## Calculated lattice parameter a, effective electron mass and density of crystals of space group P6_222

For 6 crystals of space group P6_222 I calculated the lattice parameter a, effective electron mass and density with r2SCAN, running the calculations in GPAW. The table lists the results.

| crystal | a (Å) | electron mass (mₑ) | density (g/cm³) |
|---|---|---|---|
| SiSe2 | 6.7109 | 0.200 | 3.2 |
| SnO2 | 5.9786 | 0.363 | 3.7 |
| GeO2 | 5.3867 | 0.390 | 3.5 |
| SiO2 | 5.0861 | 0.528 | 2.4 |
| BeF2 | 4.9086 | 0.668 | 2.1 |
| CO2 | 4.2476 | 1.208 | 3.0 |

The order by effective electron mass is the exact reverse of the order by lattice parameter a for every crystal in this table. I find the largest lattice parameter a for SiSe2 (6.7109 Å) and the smallest lattice parameter a for CO2 (4.2476 Å).